**Elemental crystals and their volume per atom and density**

Listed here are 9 elemental crystals together with their volume per atom and density, each value having been calculated at the PBEsol level in the unnamed plane-wave code.

```
crystal  structure  volume per atom (Å³)  density (g/cm³)
Na           Pm-3m                  38.7              1.0
Na            Fmmm                  36.3              1.1
Se        P6_3/mmc                  24.1              5.4
V              fcc                  13.4              6.3
Zr             fcc                  22.2              6.8
In            Fmmm                  25.5              7.5
Cd             hcp                  21.1              8.9
Tc             fcc                  14.1             11.4
Pt            Fmmm                  15.6             20.7
```

As a rule, those crystals whose density is higher have a volume per atom that is smaller. Not every crystal fits. Cd has a higher density than V (8.9 g/cm³ against 6.3 g/cm³), but a larger volume per atom (21.1 Å³ against 13.4 Å³). Because the atoms of Cd weigh 112.41 u on average, compared with 50.94 u for V, Cd is denser even though its volume per atom is larger. Among the crystals in the table, Pt has the highest density, at 20.7 g/cm³, while Na (Pm-3m) has the lowest, at 1.0 g/cm³.